The table lists densities of states near the Fermi level for 17 crystals that contain germanium, calculated with WC in FLEUR. All structures had been relaxed with LDA before these calculations. The mean atomic mass is fixed by the formula and is not a result of the runs.

```
crystal      structure  mean atomic mass (u)  DOS within 0.2 eV of the Fermi level (states/eV per atom)
Ti3Co3Si2Ge        P-6                  49.9                                                      0.750
SiGe2Sn           P3m1                  73.0                                                      0.063
MoSiGe              Cm                  65.6                                                      0.118
PtGe             P2_13                 133.9                                                      0.310
Ti4AlGeC2        P-6m2                  39.4                                                      0.380
ScZnGe           P-62m                  61.0                                                      0.781
Ta4AlGeC2        P-6m2                 105.9                                                      0.346
Hf3Co3Si2Ge        P-6                  93.5                                                      0.654
ScRuGe           P-62m                  72.9                                                      0.297
SiGe         NiAs type                  50.4                                                      0.364
NdAlGe          I4_1md                  81.3                                                      5.053
Pt6SiGe2         P-62m                 149.3                                                      0.206
WSiGe               Cm                  94.9                                                      0.147
NiPdSiGe            Pm                  66.5                                                      0.257
Ge3C              P3m1                  57.5                                                      0.152
BaZrGe2         Pmn2_1                  93.5                                                      0.605
CaBe2Ge2        P4/nmm                  40.7                                                      0.160
```

In this set, mean atomic mass does not follow density of states near the Fermi level in any clear way. The 3 crystals that contain aluminium have a mean density of states near the Fermi level of 1.926 states/eV per atom, the rest 0.347 states/eV per atom. Of all entries, NdAlGe has the highest density of states near the Fermi level, 5.053 states/eV per atom, and SiGe2Sn the lowest density of states near the Fermi level, 0.063 states/eV per atom.